### Crystals that contain lithium and their mean nearest-neighbour distance and density

We have now calculated the mean nearest-neighbour distance and density for 15 crystals that contain lithium, using PET-OMAD-S in UPET, and the results are collected in the table. The mean atomic mass is not a calculated result. It follows directly from the formula.

| crystal | structure | mean nearest-neighbour distance (Å) | density (g/cm³) | mean atomic mass (u) |
|---|---|---|---|---|
| Li2AgBi | Heusler | 2.86 | 7.631 | 83 |
| LiLaCdAs2 | Pmmm | 2.80 | 6.351 | 82 |
| LiCd2Ge | F-43m | 2.92 | 6.620 | 76 |
| LiZnPTe2Se2 | C2 | 2.38 | 4.512 | 74 |
| LiI | CsCl type | 3.30 | 4.013 | 67 |
| Li2MgPb | Heusler | 2.92 | 5.333 | 61 |
| Li3W4O12 | Im-3m | 2.05 | 6.906 | 50 |
| Li3NbTeS3 | R3m | 2.38 | 2.465 | 42 |
| SrLiP | P6_3/mmc | 2.74 | 3.229 | 42 |
| Li2Ag | R3m | 2.75 | 4.013 | 41 |
| LiZn | Pmma | 2.61 | 4.198 | 36 |
| Li4NbO4 | I4/m | 1.93 | 3.225 | 21 |
| LiAl2 | fluorite | 2.56 | 1.956 | 20 |
| LiSi2C4 | Amm2 | 1.68 | 2.178 | 16 |
| Li3PO4 | Pmn2_1 | 1.69 | 2.488 | 14 |

The mean nearest-neighbour distance is largest for LiI and smallest for LiSi2C4, with values of 3.30 Å and 1.68 Å. As a rough rule here, the higher the mean atomic mass, the larger the mean nearest-neighbour distance. A case that breaks the pattern is LiZnPTe2Se2 next to Li2Ag. Its mean atomic mass is higher, 74 u compared with 41 u, and still its mean nearest-neighbour distance is smaller, 2.38 Å compared with 2.75 Å.